# Calculated change in volume per atom and density of states near the Fermi level of point defects in crystals that contain nitrogen

For 11 point defects in crystals that contain nitrogen, the change in volume per atom and density of states near the Fermi level were calculated with MS2, using VASP, and the results are collected in the table.

```
crystal     crystal structure                      defect  change in volume (%)  DOS within 0.4 eV of the Fermi level (states/eV per atom)
TaNbCN                     Pm                       25% O                  -0.6                                                       0.35
Zr2Hf3N5                 Immm                       20% C                   1.6                                                       0.28
HfNb3Mo2N6               P3m1                     16.7% O                   3.3                                                       0.41
Ga2AsN                    R3m   S-doped, cell of 28 atoms                   5.0                                                       0.11
Zr2N                   rutile                      25% Nb                  -4.4                                                       0.46
ZrHf3Al2N2               P3m1                      25% Ga                  -0.6                                                       0.33
ZrNb5CN5                 P3m1                       20% O                   0.6                                                       0.27
MoN                  P6_3/mmc                       25% O                   1.4                                                       0.54
TaWMoN3                    R3  Bi-doped, cell of 24 atoms                   4.8                                                       0.40
Zr2TiN3                 P-3m1                     8.33% F                   1.4                                                       0.39
Hf5CN4                   Immm                      25% Cl                  31.3                                                       0.39
```

Of all crystals in the table, Hf5CN4 with 25% Cl has the largest change in volume per atom, at 31.3 %, and Zr2N with 25% Nb the smallest, at -4.4 %. For this set of crystals, knowing the change in volume per atom says little about the density of states near the Fermi level. Splitting the table into the 3 crystals that contain carbon and the rest gives mean change in volume per atom values of 10.4 % and 1.6 %.